Distance to the site's neighbours, change in volume per atom and density of states near the Fermi level of point defects in crystals that contain nitrogen

For 19 point defects in crystals that contain nitrogen we calculated the distance to the site's neighbours, change in volume per atom and density of states near the Fermi level with LDA in GPAW 26.7.0, and the table collects those values.

| crystal | crystal structure | defect | mean distance to neighbours (Å) | change in volume (%) | DOS within 0.4 eV of the Fermi level (states/eV per atom) |
|---|---|---|---|---|---|
| ZrHfN2 | P-6m2 | 25% Se | 2.72 | 15.42 | 0.42 |
| Nb5MoN6 | P-6m2 | 20% Bi | 2.77 | 13.07 | 0.42 |
| WN | WC type | 25% Sb | 2.34 | 10.31 | 0.36 |
| HfN | rock salt | 12.5% S | 2.43 | 6.05 | 0.27 |
| ZrHf3N4 | Imm2 | 16.7% Bi | 2.42 | 4.92 | 0.27 |
| Zr2HfN3 | P-3m1 | 16.7% F | 2.49 | 3.27 | 0.39 |
| Zr5HfN6 | P-6m2 | 16.7% B | 2.32 | 3.24 | 0.36 |
| TiMo3N4 | P-3m1 | 25% B, +2% biaxial strain in the (0001) plane | 2.20 | 1.83 | 0.45 |
| ZrN | I4/mmm | 25% C, −3% biaxial strain in the (001) plane | 2.24 | 1.07 | 0.27 |
| Ta5NbN6 | P-62m | 16.7% C | 2.12 | 1.02 | 0.12 |
| ZrTi3Nb2N6 | P4/mmm | 16.7% C | 2.13 | 0.87 | 0.37 |
| TiN | rock salt | 12.5% O | 2.17 | 0.48 | 0.37 |
| HfWN2 | P-6m2 | 25% Zr | 2.32 | 0.35 | 0.19 |
| TaWN2 | P3m1 | 25% Mo | 2.04 | 0.21 | 0.59 |
| ScN | rock salt | 12.5% Hf | 2.20 | 0.20 | 0.10 |
| Zr2CN | P4/mmm | 16.7% Hf | 2.28 | -0.59 | 0.25 |
| MoN | P6_3/mmc | 25% Zn | 2.15 | -0.67 | 0.25 |
| Zr5Hf3N8 | P-6m2 | 16.7% Ti | 2.18 | -1.07 | 0.25 |
| Zr5TiN6 | P-6m2 | 20% Nb | 2.19 | -2.20 | 0.31 |

The change in volume per atom spans from -2.20 % for Zr5TiN6 with 20% Nb up to 15.42 % for ZrHfN2 with 25% Se. A crystal with a larger change in volume per atom here usually also has a larger distance to the site's neighbours, though it isn't a strict rule. Not every crystal fits, though. Ta5NbN6 with 16.7% C has a change in volume per atom of 1.02 % against -0.59 % for Zr2CN with 16.7% Hf, but its distance to the site's neighbours, at 2.12 Å, is smaller than the 2.28 Å of Zr2CN with 16.7% Hf. Going by the trend, TaWN2 with 25% Mo has the larger change in volume per atom, 0.21 % against -2.20 % for Zr5TiN6 with 20% Nb, so one would expect the usual ordering in distance to the site's neighbours. It does not hold here either, since 2.04 Å for TaWN2 with 25% Mo is smaller than 2.19 Å for Zr5TiN6 with 20% Nb.